# A table of mean nearest-neighbour distance, density and formation energy for crystals of space group P-3m1

We calculated the mean nearest-neighbour distance, density and formation energy of 9 crystals of space group P-3m1 with PET-OMat-S in UPET, and the results are listed below. The mean atomic mass is fixed by the formula, so it is not a calculated result like the rest.

| crystal | mean nearest-neighbour distance (Å) | density (g/cm³) | formation energy (eV/atom) | mean atomic mass (u) |
|---|---|---|---|---|
| MgAl2C2 | 2.1109 | 2.9 | -0.1114 | 20 |
| Al3Ru2 | 2.5153 | 6.0 | -0.4196 | 57 |
| EuMg2Bi2 | 3.0507 | 6.4 | -0.5481 | 124 |
| Ni2SeS | 2.4294 | 6.6 | -0.2386 | 57 |
| LaCd2Ge2 | 2.8297 | 6.7 | -0.3701 | 102 |
| ZrNb2N3 | 2.2450 | 7.8 | -1.2183 | 53 |
| Ti3NiRh2 | 2.6372 | 7.8 | -0.5977 | 68 |
| TiAl2Pt3 | 2.6184 | 12.5 | -0.9494 | 115 |
| Co2NiPt3 | 2.5751 | 15.6 | 0.0395 | 127 |

Of all the crystals in the table, EuMg2Bi2 has the largest mean nearest-neighbour distance at 3.0507 Å, while MgAl2C2 has the smallest mean nearest-neighbour distance at 2.1109 Å. A higher mean atomic mass mostly goes with a larger mean nearest-neighbour distance here, although the trend is not strict. Co2NiPt3 goes against this: its mean atomic mass is higher than that of LaCd2Ge2 (127 u against 102 u), yet its mean nearest-neighbour distance is smaller (2.5751 Å against 2.8297 Å).